Elastic constant C44 and minimum optical phonon frequency of crystals of space group R3m

Calculations with PET-OMAD-S in UPET 0.3.1 give the elastic constant C44 and minimum optical phonon frequency shown here. The set holds 13 crystals of space group R3m.

| crystal | C44 (GPa) | min. optical phonon at Γ (cm⁻¹) |
|---|---|---|
| Al2In3Sb3As2 | 21 | 27.7 |
| Ta3GeSnC3 | 31 | 41.0 |
| Li4Ga2CdPd | 23 | 69.1 |
| ZrHf3CN3 | 191 | 91.8 |
| Hg5Te4Se | 10 | 12.4 |
| AgBS2 | 17 | 58.7 |
| GaIn3Sb4 | 19 | 28.8 |
| Ga2In3Sb4N | 16 | 20.6 |
| ZrHfAl4C5 | 125 | 98.6 |
| YSc2AlN4 | 122 | 118.4 |
| Si3Pb2C5 | 62 | 43.1 |
| Zn3Cd2SeS4 | 20 | 32.5 |
| In3AgAu2 | 5 | 26.9 |

At the top of the range is YSc2AlN4, with the highest minimum optical phonon frequency: 118.4 cm⁻¹. At the bottom is Hg5Te4Se, with 12.4 cm⁻¹. As a rule, a higher elastic constant C44 goes with a higher minimum optical phonon frequency. Some crystals may not follow it.

Not every crystal fits. Al2In3Sb3As2 has a higher elastic constant C44 than AgBS2 (21 GPa against 17 GPa), but a lower minimum optical phonon frequency (27.7 cm⁻¹ against 58.7 cm⁻¹). ZrHf3CN3 and YSc2AlN4 also break the pattern. ZrHf3CN3 has the higher elastic constant C44, 191 GPa against 122 GPa. Yet its minimum optical phonon frequency is lower: 91.8 cm⁻¹ against 118.4 cm⁻¹. Split the table in two. The 3 crystals that contain aluminium average 81.6 cm⁻¹ in minimum optical phonon frequency, the others 42.5 cm⁻¹.